**Calculated maximum gap near the Fermi level and defect formation energy of point defects in crystals that contain aluminium**

Listed below are 14 point defects in crystals that contain aluminium with their maximum gap near the Fermi level and defect formation energy, all calculated with PBEsol using GPAW.

```
crystal       crystal structure                                                                  defect  max. gap near the Fermi level (eV)  defect formation energy (eV)
AlSnHN2                   P-6m2                                     Al-on-Sn antisite, cell of 30 atoms                                 0.2                         -0.80
Al2Ga3Sb3As2               Imm2                                     Ga-on-Al antisite, cell of 30 atoms                                 0.2                          0.04
Al3As2P                    P3m1                                       Li interstitial, cell of 25 atoms                                 1.2                          0.28
Al4Sb3As                  P-43m                                     Sb-on-As antisite, cell of 32 atoms                                 0.9                          0.42
Al3Ga2As5                   R3m                       As-on-Ga antisite (site 2 of 2), cell of 30 atoms                                 0.3                          2.02
AlGa5Se3S3                    –        Ga vacancy (next to 1 Al, 2 S and 1 Se), sheet, cell of 35 atoms                                 1.8                          2.27
Al6SbAs3P2                   Cm                       Sb-on-Al antisite (site 2 of 4), cell of 36 atoms                                 0.3                          2.33
AlIn3P4                   P-43m                                             P vacancy, cell of 31 atoms                                 1.0                          2.94
AlGaInAs3                  Imm2                    As vacancy (next to 2 Al and 2 Ga), cell of 29 atoms                                 0.7                          3.60
Al2AsP                      R3m  As vacancy, +1.2% biaxial strain in the (0001) plane, cell of 51 atoms                                 1.1                          3.96
AlAs                      I-4m2     Al vacancy, −1% biaxial strain in the (001) plane, cell of 31 atoms                                 1.0                          4.04
AlBN2                      P3m1                B-on-N antisite (next to 1 Al and 3 B), cell of 36 atoms                                 2.2                          4.86
LaYAl2O6                    R32                                            La vacancy, cell of 39 atoms                                 4.6                         12.98
ScAl3O6                   P-3m1                                            Sc vacancy, cell of 39 atoms                                 4.0                         13.73
```

Averaged over the 8 crystals that contain arsenic, the maximum gap near the Fermi level is 0.7 eV. The remaining crystals average 2.3 eV. A larger maximum gap near the Fermi level mostly goes with a higher defect formation energy in this table. Compared with the As vacancy in AlGaInAs3, the Li interstitial in Al3As2P goes against the tendency. Its maximum gap near the Fermi level is larger (1.2 eV against 0.7 eV), but its defect formation energy is lower (0.28 eV against 3.60 eV). A similar exception appears for the Ga vacancy in AlGa5Se3S3 relative to the Al vacancy in AlAs. Its maximum gap near the Fermi level is larger (1.8 eV against 1.0 eV), while its defect formation energy is lower (2.27 eV against 4.04 eV).

Only neutral defects are included. Atoms added or removed are exchanged with the pure elements.